## Density, maximum zone-centre phonon frequency without LO shift, minimum optical phonon frequency and mean nearest-neighbour distance for a set of crystals that contain lithium

Each row gives density, maximum zone-centre phonon frequency without LO shift, minimum optical phonon frequency and mean nearest-neighbour distance for one of 12 crystals that contain lithium. The values come from PET-OMAD-S+D3(BJ) calculations in UPET 0.3.1.

```
crystal             density (g/cm³)  max. phonon at Γ, no LO shift (cm⁻¹)  min. optical phonon at Γ (cm⁻¹)  mean nearest-neighbour distance (Å)
NaLi2Bi (Heusler)             5.379                                 304.8                              146                                2.910
NaLi2Sb (Heusler)             3.700                                 322.1                              161                                2.849
NaLi2As (Heusler)             3.103                                 357.7                              178                                2.688
LiScS2 (R-3m)                 2.936                                 377.4                              213                                2.537
Li5AgCl6 (C2/m)               3.029                                 414.7                               57                                2.501
SrLiHfBiO6 (F-43m)            7.087                                 837.2                             −209                                2.198
Li2BiSbO6 (R3)                6.403                                 610.7                              110                                2.021
Li2NbBiO6 (R3)                6.082                                 714.0                              132                                1.999
Li2BiAsO6 (R3)                6.146                                 640.0                              119                                1.924
Li2VBiO6 (R3)                 5.853                                 751.0                              138                                1.903
LiInW2O8 (P2)                 7.526                                 902.5                               85                                1.882
LiAsF6 (R-3)                  3.517                                 671.0                              108                                1.809
```

The minimum optical phonon frequency ranges from −209 cm⁻¹ for SrLiHfBiO6 to 213 cm⁻¹ for LiScS2. Crystals with a higher maximum zone-centre phonon frequency without LO shift mostly have a lower minimum optical phonon frequency. Li2VBiO6 and Li5AgCl6 go against this tendency. Li2VBiO6 has the higher maximum zone-centre phonon frequency without LO shift of the two (751.0 cm⁻¹ against 414.7 cm⁻¹). Yet its minimum optical phonon frequency is higher: 138 cm⁻¹ against 57 cm⁻¹. The minimum optical phonon frequency drops at each step down the group in the series NaLi2As 178 cm⁻¹, NaLi2Sb 161 cm⁻¹, NaLi2Bi 146 cm⁻¹. The table lists phonon frequencies. A negative entry marks an imaginary frequency. Such a frequency shows that the structure is not stable in this form.